Table 1 lists the minimum direct gap, ionisation energy and electron affinity of 7 films with (110) faces, calculated at the PBEsol level with Quantum ESPRESSO. The crystal structures used here had previously been relaxed with r2SCAN.

```
crystal     crystal structure    film  minimum direct gap (eV)  ionisation energy (eV)  electron affinity (eV)
NaNO2(110)               Imm2  15.2 Å                    2.393                    5.67                     3.3
BeS(110)          zinc blende  15.5 Å                    3.191                    6.43                     3.8
AlAs(110)         zinc blende  10.1 Å                    1.261                    5.34                     4.6
SiO2(110)              C222_1  13.2 Å                    1.791                    6.33                     4.5
AlSb(110)         zinc blende   4.4 Å                    1.567                    5.20                     3.8
SrC2(110)              I4/mmm   5.8 Å                    2.549                    4.64                     2.8
NaH(110)            rock salt   8.5 Å                    3.423                    3.99                     1.4
```

Of all entries, NaH(110) has the largest minimum direct gap (3.423 eV) and AlAs(110) the smallest (1.261 eV). There is a clear tendency for the minimum direct gap to be smaller in crystals whose electron affinity is larger. For BeS(110) and NaNO2(110), the trend does not hold: the electron affinity is 3.8 eV for BeS(110) and 3.3 eV for NaNO2(110), whereas the minimum direct gap is 3.191 eV and 2.393 eV, respectively, so the minimum direct gap of BeS(110) is larger.